11 crystals of space group Cm with their minimum direct gaps, calculated with r2SCAN in the unnamed plane-wave code. The structures used had been relaxed with PBEsol. Mean atomic mass comes from the formula alone. Some of these crystals exist only on paper, and calculations of this kind cannot tell whether they can be made.

| crystal | mean atomic mass (u) | minimum direct gap (eV) |
|---|---|---|
| Ga2In2SbP3 | 73.0 | 0.176 |
| GeSnTe2 | 111.6 | 0.337 |
| Ge2Bi2Te5 | 133.5 | 0.393 |
| AlGaIn2As4 | 78.3 | 0.739 |
| ScGa2In3N6 | 51.1 | 1.205 |
| Al5In3Sb8 | 90.8 | 1.220 |
| Ga3InN4 | 47.5 | 1.411 |
| Al5In3As8 | 67.4 | 1.478 |
| Ga5InP6 | 54.1 | 1.853 |
| Al5In3N8 | 37.0 | 1.862 |
| Al5In3P8 | 45.4 | 1.917 |

The largest minimum direct gap belongs to Al5In3P8 at 1.917 eV, the smallest minimum direct gap to Ga2In2SbP3 at 0.176 eV. On the whole, the larger the minimum direct gap, the lower the mean atomic mass. For Ge2Bi2Te5 the minimum direct gap is larger than for Ga2In2SbP3 (0.393 eV, 0.176 eV), but the mean atomic mass is higher (133.5 u, 73.0 u). ScGa2In3N6 and Al5In3Sb8 have nearly the same minimum direct gap (1.205 eV, 1.220 eV) but clearly different mean atomic mass (51.1 u, 90.8 u).